Calculated outward shift of the neighbours and maximum shift of a host atom of point defects in crystals that contain caesium

We calculate the outward shift of the neighbours and maximum shift of a host atom of 10 point defects in crystals that contain caesium with PET-OMat-S in UPET, and the table below gives the results.

| crystal | crystal structure | defect | mean outward shift of neighbours (Å) | max. shift of a host atom (Å) |
|---|---|---|---|---|
| CsRbICl | P4mm | Cl vacancy, cell of 31 atoms | 0.410 | 0.960 |
| CsLiBr2 | P4/nmm | Li vacancy, cell of 31 atoms | 0.243 | 0.433 |
| CsFeSe2 | Immm | Se vacancy (2-fold site), cell of 31 atoms | 0.226 | 0.406 |
| Cs2Se | Pnma | Cs vacancy (3-fold site), cell of 23 atoms | 0.233 | 0.279 |
| CsCaCl3 | Cmmm | Ca vacancy, −1.5% biaxial strain in the (110) plane, cell of 29 atoms | 0.026 | 0.224 |
| CsI | CsCl type | I vacancy, cell of 31 atoms | 0.143 | 0.211 |
| CsCdF3 | cubic perovskite | Cd vacancy, cell of 39 atoms | 0.194 | 0.194 |
| Cs2Na2TeS | P4mm | S vacancy, cell of 23 atoms | 0.103 | 0.182 |
| Cs2PtI6 | Fm-3m | I vacancy, cell of 35 atoms | 0.085 | 0.173 |
| Cs2BrCl | P4/mmm | Cl vacancy, +1.2% biaxial strain in the (001) plane, cell of 31 atoms | 0.122 | 0.122 |

Crystals with a larger maximum shift of a host atom mostly have a larger outward shift of the neighbours as well. The Ca vacancy in CsCaCl3 and the Cl vacancy in Cs2BrCl go against this tendency: the Ca vacancy in CsCaCl3 has the larger maximum shift of a host atom (0.224 Å against 0.122 Å), yet its outward shift of the neighbours is smaller, 0.026 Å against 0.122 Å. The Cl vacancy in CsRbICl has the largest maximum shift of a host atom in the table, 0.960 Å, and the Cl vacancy in Cs2BrCl has the smallest maximum shift of a host atom, 0.122 Å.